We use Quantum ESPRESSO to calculate, with PBEsol, the Grüneisen parameter, Poisson's ratio and lattice parameter a of 7 crystals with the half-Heusler structure. The table collects the results.

| crystal | Grüneisen parameter at 300 K | Poisson's ratio | a (Å) |
|---|---|---|---|
| TaNiSi | 1.60 | 0.3276 | 5.61 |
| YAuPb | 1.76 | 0.2974 | 6.73 |
| NaAlGe | 1.37 | 0.2162 | 6.31 |
| LiMgAs | 1.19 | 0.1958 | 6.15 |
| LiMgP | 1.19 | 0.1918 | 5.97 |
| LiMgN | 1.38 | 0.1759 | 4.96 |
| LiAlSi | 1.12 | 0.1729 | 5.89 |

The Poisson's ratio is highest for TaNiSi and lowest for LiAlSi: 0.3276 against 0.1729. The Grüneisen parameter and the Poisson's ratio mostly go up together in this table.

LiMgN and LiMgAs break the tendency. The Grüneisen parameter is larger for LiMgN (1.38, against 1.19), while the Poisson's ratio is lower for LiMgN (0.1759, against 0.1958). Splitting the table, we find a mean Poisson's ratio of 0.1841 among the 4 crystals that contain lithium and 0.2804 among the remaining ones. In the series LiMgN 0.1759, LiMgP 0.1918, LiMgAs 0.1958, one element moves down a group, and the Poisson's ratio rises at each step.